In this exercise we work with 7 crystals of space group F-43m, whose degree of spin polarisation near the Fermi level and net spin moment per atom were computed at the rev-vdW-DF2 level in VASP. All geometries come from an earlier relaxation with PBEsol. Mean atomic masses need no calculation of this kind, since they follow from the formula.

| crystal | degree of spin polarisation (%) | mean atomic mass (u) | net moment per atom (μB) |
|---|---|---|---|
| CaHfFe4 | 17 | 73.66 | 0.89 |
| NbNi4Sn | 22 | 74.40 | 0.14 |
| ScHfFe4 | 17 | 74.47 | 0.94 |
| CaTaFe4 | 15 | 74.07 | 0.96 |
| CaScFe4 | 21 | 51.40 | 0.89 |
| CaZrFe4 | 11 | 59.11 | 0.89 |
| ScHfMn4 | 40 | 73.87 | 0.31 |

As a rule, though not without exceptions, a higher degree of spin polarisation near the Fermi level goes with a smaller net spin moment per atom in this table. ScHfFe4 runs against this trend. Its degree of spin polarisation near the Fermi level is higher than that of CaZrFe4 (17 % against 11 %), yet its net spin moment per atom is larger (0.94 μB against 0.89 μB). At the top of the range stands CaTaFe4, with a net spin moment per atom of 0.96 μB. At the bottom stands NbNi4Sn, with 0.14 μB.